**Calculated density, formation energy and volume per atom of crystals of space group P4/mmm that contain nitrogen**

For this entry we calculated the density, formation energy and volume per atom of 10 crystals of space group P4/mmm that contain nitrogen, using PET-OMat-S as implemented in UPET 0.3.1. We list the mean atomic mass for reference only, since it comes from the formula and not from the calculations.

| crystal | density (g/cm³) | formation energy (eV/atom) | mean atomic mass (u) | volume per atom (Å³) |
|---|---|---|---|---|
| GdYN2 | 7.5 | -1.714 | 69 | 15.122 |
| Zr2CN | 6.9 | -1.417 | 52 | 12.582 |
| YAl7N8 | 4.3 | -1.152 | 24 | 9.481 |
| Ca3BN3 | 2.8 | -1.136 | 25 | 14.824 |
| NbV3N4 | 6.6 | -0.972 | 38 | 9.495 |
| Li4BN2Cl | 1.2 | -0.928 | 13 | 17.097 |
| Nb2SiN | 6.7 | -0.193 | 57 | 14.190 |
| V2SiN | 5.0 | -0.076 | 36 | 11.848 |
| Ta2SiN | 11.9 | -0.055 | 101 | 14.046 |
| In2PN | 6.6 | 0.414 | 69 | 17.311 |

The highest density belongs to Ta2SiN, with 11.9 g/cm³, and the lowest density to Li4BN2Cl, with 1.2 g/cm³. Where the mean atomic mass is higher, the density is usually higher too.

Take In2PN (mean atomic mass 69 u, density 6.6 g/cm³) and Zr2CN (mean atomic mass 52 u, density 6.9 g/cm³). The first has the higher mean atomic mass, but its density is lower, which goes against the trend. The lower density of In2PN compared with Zr2CN, despite its heavier atoms, comes from the room they take up: 17.311 Å³ per atom against 12.582 Å³. Density is the mean atomic mass divided by the volume per atom, so nothing else is needed to explain it. For V2SiN 5.0 g/cm³, Nb2SiN 6.7 g/cm³, Ta2SiN 11.9 g/cm³, where one element steps down its group, the density climbs steadily from one member to the next.